### Calculated gap between filled and empty levels and maximum atomic spin moment for gallium vacancies

For 8 gallium vacancies, the gap between filled and empty levels and maximum atomic spin moment were calculated with HSE06@PBE using GPAW 26.7.0, and the results are collected in the table below. Structural relaxation was done beforehand, with PBE.

\begin{tabular}{lrrrr}
\hline
crystal & crystal structure & defect & gap between filled and empty levels (eV) & max. spin moment of an atom (μB) \\
\hline
AlGa5N6 & Cm & Ga vacancy (site 4 of 5), cell of 35 atoms & 0.5 & 0.23 \\
AlGa3InN5 & Cm & Ga vacancy (site 3 of 3), cell of 29 atoms & 0.6 & 0.24 \\
GaInN2 & Pmc2\_1 & Ga vacancy, cell of 31 atoms & 0.6 & 0.24 \\
AlGa2N3 & P6\_3mc & Ga vacancy (site 2 of 2), cell of 35 atoms & 0.7 & 0.27 \\
Al2GaP3 & Cm & Ga vacancy (site 2 of 2), cell of 23 atoms & 0.7 & 0.20 \\
GaAl3N4 & Pm & Ga vacancy, cell of 31 atoms & 0.8 & 0.23 \\
Ga3AlN4 & P-43m & Ga vacancy, cell of 31 atoms & 0.9 & 0.23 \\
CaGa4O7 & C2/c & Ga vacancy (site 2 of 2), cell of 23 atoms & 2.1 & 0.46 \\
\hline
\end{tabular}

Knowing the maximum atomic spin moment of a crystal in this table tells us little about its gap between filled and empty levels.